The data cover 10 point defects in crystals that contain lanthanum. Their distance to the site's neighbours and change in volume per atom were computed in VASP at the PBEsol level.

| crystal | crystal structure | defect | mean distance to neighbours (Å) | change in volume (%) |
|---|---|---|---|---|
| LaTeCl | P4/nmm | 25% Ba | 3.25 | 3.363 |
| LaCeH4 | R-3m | 14.3% Sr | 2.48 | 1.359 |
| La4Sb3 | I-43d | 16.7% Pb | 3.35 | 0.963 |
| La3YO6 | Cm | 8.33% N | 2.37 | 0.712 |
| LaTaN2O | Fmmm | C-doped, cell of 30 atoms | 2.10 | 0.630 |
| LaAsTe | Pnma | 12.5% Se | 2.69 | 0.590 |
| LaS | rock salt | 3.7% Se | 2.97 | 0.367 |
| SrLa2Se2S2 | Cc | 12.5% P | 3.14 | 0.260 |
| LaBr3 | P6_3/m | Se-doped, cell of 24 atoms | 3.04 | 0.212 |
| LaSb | rock salt | Ca-doped, cell of 32 atoms | 3.23 | -0.202 |

Among these crystals, the distance to the site's neighbours is largest for La4Sb3 with 16.7% Pb (3.35 Å). It is smallest for C-doped LaTaN2O (2.10 Å). In this table, the change in volume per atom does not follow the distance to the site's neighbours in any clear way. LaTeCl with 25% Ba and Ca-doped LaSb agree closely in distance to the site's neighbours, with 3.25 Å and 3.23 Å. They differ clearly in change in volume per atom, with 3.363 % and -0.202 %.